**Crystals of two elements compared by volume per atom, minimum optical phonon frequency, density and maximum zone-centre phonon frequency without LO shift**

Using LAMMPS at the EAM level, the volume per atom, minimum optical phonon frequency, density and maximum zone-centre phonon frequency without LO shift were obtained for 13 crystals of two elements. They are listed below.

| crystal | volume per atom (Å³) | min. optical phonon at Γ (cm⁻¹) | density (g/cm³) | max. phonon at Γ, no LO shift (cm⁻¹) |
|---|---|---|---|---|
| Ag2Au5 (R-3m) | 16.87 | 24 | 16.879 | 149 |
| Co3Au5 (P4mm) | 14.74 | 41 | 16.354 | 244 |
| Fe4Co3 (R-3m) | 11.42 | 43 | 8.314 | 285 |
| TaW7 (Cmmm) | 16.07 | 45 | 18.960 | 233 |
| AgAu4 (C2/m) | 16.87 | 59 | 17.630 | 145 |
| Cu3Pt2 (I4/mmm) | 12.92 | 82 | 14.933 | 248 |
| AuPd2 (Immm) | 15.46 | 89 | 14.673 | 167 |
| Co5Pd2 (C2/m) | 12.36 | 94 | 9.743 | 281 |
| Ta3Ni (Cu3Au type) | 15.16 | 116 | 16.470 | 204 |
| CoCu (Amm2) | 11.47 | 119 | 8.867 | 297 |
| WMo2 (Fmmm) | 15.76 | 124 | 13.196 | 256 |
| Co3Ag (I4/mmm) | 12.89 | 140 | 9.169 | 261 |
| FeCu3 (Cu3Au type) | 11.93 | 161 | 8.579 | 273 |

The volume per atom and the density tend to rise together. WMo2 and Co3Au5 go against this: WMo2 has the larger volume per atom (15.76 Å³ against 14.74 Å³), yet its density is lower (13.196 g/cm³ against 16.354 g/cm³). Density in g/cm³ is 1.6605 times the ratio of the mean atomic mass, in u, to the volume per atom, in Å³. Crystals that contain cobalt (5 of them) have an average density of 10.489 g/cm³, and the others one of 15.165 g/cm³. With almost equal volumes per atom, 12.92 Å³ for Cu3Pt2 and 12.89 Å³ for Co3Ag, the two still differ clearly in density (14.933 g/cm³, 9.169 g/cm³).